Crystals of space group P3m1: formation energy, bulk modulus, Poisson's ratio and shear modulus

For 18 crystals of space group P3m1, the formation energy, bulk modulus, Poisson's ratio and shear modulus were calculated with rVV10, using the unnamed code, and are given below.

```
crystal	formation energy (eV/atom)	bulk modulus (GPa)	Poisson's ratio	shear modulus (GPa)
SnBiBr	-0.3158	30.12	0.4320	4.29
Zr4Te3Se3S2	-1.0858	35.17	0.3692	10.08
HfZnGe2O5	-1.8570	51.29	0.3642	15.31
GeSnSe2S2	-0.2552	36.48	0.3075	16.11
InGe2SbS5	-0.4561	42.40	0.3035	19.17
In4TeSeS2	-0.4736	29.11	0.2885	14.07
Ga3InSe4	-0.5223	30.14	0.2653	16.77
Bi5SbTe3Se3	-0.2643	37.10	0.2647	20.71
Bi5AsTe3Se3	-0.2595	38.63	0.2636	21.68
Ga3InS4	-0.6954	33.96	0.2582	19.57
TaW3Se2S6	-0.8315	56.89	0.2535	33.56
VW3Se2S6	-0.8193	55.98	0.2465	34.15
Hf2TeSe2S	-1.2389	34.22	0.2420	21.33
WMoSe2S2	-0.7182	54.70	0.2365	34.98
Mo2Te3Se	-0.2646	42.41	0.2341	27.41
W2Te3Se	-0.0731	43.38	0.2182	30.11
W4Te7Se	-0.0208	42.00	0.2160	29.44
BaAlSiH	-0.4894	49.78	0.1957	38.01
```

The highest Poisson's ratio in the table, 0.4320, was found for SnBiBr. The lowest, 0.1957, was found for BaAlSiH. In most cases, a higher Poisson's ratio went with a lower shear modulus. One counterexample was TaW3Se2S6, whose Poisson's ratio of 0.2535 was higher than that of Mo2Te3Se, at 0.2341. Its shear modulus, 33.56 GPa, was nevertheless higher than the 27.41 GPa found for Mo2Te3Se. Similar Poisson's ratios did not mean similar shear moduli. Ga3InS4 and TaW3Se2S6 had Poisson's ratios of 0.2582 and 0.2535 but shear moduli of 19.57 GPa and 33.56 GPa.

Whether every crystal listed can actually be made was not shown by these calculations. Some exist only on paper.